### Net spin moment per atom and mean nearest-neighbour distance of crystals that contain bismuth

This page collects 9 crystals that contain bismuth together with their net spin moment per atom and mean nearest-neighbour distance, which we calculated with PBE+D3(BJ) using VASP. The mean atomic mass in the table was not calculated but simply worked out from each formula.

```
crystal      structure  mean atomic mass (u)  net moment per atom (μB)  mean nearest-neighbour distance (Å)
MnBiSbTe4          R3m                128.01                      0.71                                 2.95
MnBi2Te2Se2        R3m                126.58                      0.71                                 2.87
MnBi2Te2Se2       R-3m                126.58                      0.71                                 2.86
VBi2SbI2         P-6m2                140.74                      0.40                                 3.04
PrBiTe2Cl2        P4mm                112.67                      0.33                                 2.92
PrBiS2Cl2         P4mm                 80.82                      0.33                                 2.75
VBiSe4           P-6m2                 95.97                      0.16                                 2.71
VBiS4            P-6m2                 64.69                      0.13                                 2.57
TiCuBi2O6         P4mm                 62.54                      0.10                                 1.98
```

If we separate out the 3 crystals that contain manganese, their mean net spin moment per atom is 0.71 μB, against 0.24 μB for the remainder of the table. There is a general tendency for the mean atomic mass to be higher in crystals whose net spin moment per atom is larger, with some exceptions. MnBi2Te2Se2 (R3m) and VBi2SbI2 break the pattern: MnBi2Te2Se2 (R3m) has the larger net spin moment per atom of the two (0.71 μB versus 0.40 μB), and still its mean atomic mass (126.58 u) is lower than that of VBi2SbI2 (140.74 u).